The table lists the change in volume per atom and distance to the site's neighbours of 17 point defects in crystals that contain silver, calculated with PET-MAD-S 1.6 in UPET.

```
crystal    crystal structure                      defect  change in volume (%)  mean distance to neighbours (Å)
CuAgS                   Cmcm  Pb-doped, cell of 24 atoms                  0.33                           2.9627
TiAg                  P4/nmm                    12.5% In                  0.74                           2.9403
AgAu2Sn                P-6m2  Bi-doped, cell of 32 atoms                  0.63                           2.9229
Ag                       fcc  Au-doped, cell of 27 atoms                  0.02                           2.9179
AgAu3                 I4/mmm  Li-doped, cell of 32 atoms                 −0.82                           2.8842
Ag3Pt             Cu3Au type  Cd-doped, cell of 32 atoms                  0.21                           2.8762
AlAg                 WC type                    8.33% Pd                 −1.12                           2.8178
ZnAgPt2               P4/mmm  Al-doped, cell of 32 atoms                 −0.83                           2.8171
Ta2Al5Ag              P4/mmm  Cu-doped, cell of 32 atoms                 −1.31                           2.7818
LiAg3                 I4/mmm                    6.67% Ni                 −2.58                           2.7813
SrAg4SbAs                R3m  Ge-doped, cell of 28 atoms                 −0.16                           2.7038
MgAgSb          half-Heusler  Si-doped, cell of 24 atoms                 −2.44                           2.6222
Ag3AsS4                P-43m  Bi-doped, cell of 32 atoms                  2.76                           2.5794
InAgSeO           I2_12_12_1                      25% Hg                 −0.46                           2.3275
LiTa2AgO6                 R3  Cu-doped, cell of 40 atoms                 −1.80                           2.0871
Ag3O4                 P2_1/c                    8.33% Au                  0.88                           2.0041
Sc2AgGeN4              P-6m2  Mo-doped, cell of 32 atoms                  0.76                           2.0031
```

For these crystals, the distance to the site's neighbours does not follow the change in volume per atom in any clear way. Looking at the change in volume per atom column, the largest value belongs to Bi-doped Ag3AsS4 (2.76 %) and the smallest to LiAg3 with 6.67% Ni (−2.58 %).